I calculated the density and Young's modulus for 8 crystals of space group Cmcm with EAM, using LAMMPS, and put the results in the table below.

```
crystal,density (g/cm³),Young's modulus (GPa)
Cu3Ag3Pt,11.730,94.91
TaCoCu,12.768,159.80
FePd6Pt,12.919,163.59
Al2CoNi,6.199,228.44
FeNi6Pt,11.252,193.03
Fe2CoPd,9.406,157.12
TaMo2,12.645,264.10
Fe2CoPt,13.082,223.09
```

As far as this table goes, the Young's modulus doesn't follow the density in any consistent way. Compare TaCoCu (density 12.768 g/cm³, Young's modulus 159.80 GPa) with TaMo2 (density 12.645 g/cm³, Young's modulus 264.10 GPa): close in the first, clearly apart in the second. Of all the crystals listed, TaMo2 has the highest Young's modulus and Cu3Ag3Pt the lowest Young's modulus: 264.10 GPa and 94.91 GPa, respectively.